### Exercise: comparing minimum direct gaps across crystals of space group R-3m

Here we look at 10 crystals of space group R-3m. Their minimum direct gaps were calculated with PBEsol, using Quantum ESPRESSO, and are collected in the table. The structures were not relaxed with the same method: that step was done earlier with LDA. Keep in mind that the mean atomic mass needs no calculation of this kind, since the formula alone fixes it.

| crystal | mean atomic mass (u) | minimum direct gap (eV) |
|---|---|---|
| Y3InN4 | 55 | 1.4 |
| InAlN2 | 42 | 2.4 |
| MgZnO2 | 30 | 3.2 |
| Y3GaN4 | 49 | 1.3 |
| Y3AlN4 | 44 | 1.0 |
| ScAlN2 | 25 | 2.5 |
| Rb2CdSe2O6 | 49 | 4.2 |
| ScInN2 | 47 | 2.7 |
| Cs2CdSe2O6 | 57 | 4.1 |
| ScGaN2 | 36 | 2.8 |

Comparing the mean atomic mass and the minimum direct gap column, we find no clear trend between them. When one element is replaced by the one below it, the minimum direct gap does not always change the same way (ScAlN2 2.5 eV, ScGaN2 2.8 eV, ScInN2 2.7 eV). Of the crystals in the table, Rb2CdSe2O6 has the largest minimum direct gap, 4.2 eV, and Y3AlN4 the smallest, 1.0 eV.